Below are the effective hole mass and band gap of 11 crystals of space group Amm2. Each value was computed with GLLB-SC in GPAW 26.7.0. All calculations used structures previously relaxed with PBE.

| crystal | hole mass (mₑ) | band gap (eV) |
|---|---|---|
| Al3InSb4 | 0.155 | 1.321 |
| AlGa3As3P | 0.168 | 1.359 |
| Mg3Cd5Te8 | 0.318 | 2.157 |
| Ga3InN4 | 0.334 | 1.479 |
| Al4AsP3 | 0.354 | 2.424 |
| Na4Au2SbAs | 0.561 | 1.343 |
| Mg2Zn2SeS3 | 0.591 | 3.785 |
| PbZrO3 | 0.734 | 4.817 |
| Ag5PS4Cl2 | 1.335 | 2.574 |
| KNa2S3 | 1.710 | 2.660 |
| Cd2SeSO8 | 2.186 | 4.356 |

There is a general tendency for the effective hole mass to be larger where the band gap is larger. Compare Mg3Cd5Te8 (band gap 2.157 eV, effective hole mass 0.318 mₑ) with Na4Au2SbAs (band gap 1.343 eV, effective hole mass 0.561 mₑ). The band gap is larger for Mg3Cd5Te8, but the effective hole mass is smaller, contrary to the tendency. Among the 4 crystals that contain sulfur, the effective hole mass averages 1.456 mₑ, and among the others it averages 0.375 mₑ. Cd2SeSO8 has the largest effective hole mass in the table (2.186 mₑ). The smallest effective hole mass is found for Al3InSb4 (0.155 mₑ).